**Calculated minimum direct gaps of crystals of three elements**

Here are the minimum direct gaps I calculated for 16 crystals of three elements, using PBE as implemented in VASP 6.6.1. The mean atomic mass is listed only for reference, since it follows from the formula rather than from the calculations.

| crystal | structure | minimum direct gap (eV) | mean atomic mass (u) |
|---|---|---|---|
| Sc5In2N7 | I4/mmm | 0.3 | 39.46 |
| Al4SbP3 | R3m | 0.6 | 40.33 |
| Y3AlN4 | P-43m | 0.7 | 43.72 |
| V3B3N8 | Pm | 0.8 | 21.24 |
| MnSiN2 | Pna2_1 | 1.6 | 27.76 |
| TiSi3O8 | Pmm2 | 1.7 | 21.68 |
| Al6As5P | Cm | 1.7 | 47.29 |
| NbBiO4 | P2/c | 2.3 | 60.98 |
| ScBi3O6 | R3 | 2.4 | 76.79 |
| ZrTi3O8 | P2 | 2.7 | 30.23 |
| GaAl3N4 | Pm | 3.4 | 25.84 |
| Be3PbO4 | P-62c | 3.5 | 37.28 |
| Sc3InO6 | R-3 | 3.9 | 34.57 |
| Al3NO3 | R-3m | 4.0 | 20.42 |
| Ba4Br6O | P6_3mc | 4.2 | 94.98 |
| SiCO4 | R-3m | 5.6 | 17.35 |

The largest minimum direct gap belongs to SiCO4 and the smallest minimum direct gap belongs to Sc5In2N7, with values of 5.6 eV and 0.3 eV. In this set of crystals, knowing the minimum direct gap tells you little about the mean atomic mass. If you separate out the 9 crystals that contain oxygen, their mean minimum direct gap is 3.4 eV, against 1.3 eV for the remaining ones.